SIESTA was used with optB88-vdW for all entries. The table holds mean nearest-neighbour distance, band gap and effective hole mass. It covers 7 crystals with the rock-salt structure.

| crystal | mean nearest-neighbour distance (Å) | band gap (eV) | hole mass (mₑ) |
|---|---|---|---|
| KCl | 3.124 | 5.3 | 1.6 |
| KBr | 3.274 | 4.6 | 1.3 |
| NaBr | 2.989 | 4.3 | 1.0 |
| KI | 3.489 | 4.1 | 1.0 |
| BaS | 3.212 | 2.3 | 0.6 |
| BaTe | 3.515 | 2.1 | 0.4 |
| PbS | 3.017 | 0.6 | 0.2 |

KCl has the largest band gap in the table, at 5.3 eV. PbS has the smallest, at 0.6 eV. The effective hole mass tends to follow the band gap. Crystals whose band gap is larger mostly have an effective hole mass that is larger.

Group the crystals by whether they contain potassium. The 3 that do average 4.7 eV in band gap. The others average 2.3 eV. Consider KCl 5.3 eV, KBr 4.6 eV, KI 4.1 eV. One element is replaced by the next in its group. The band gap goes down each time.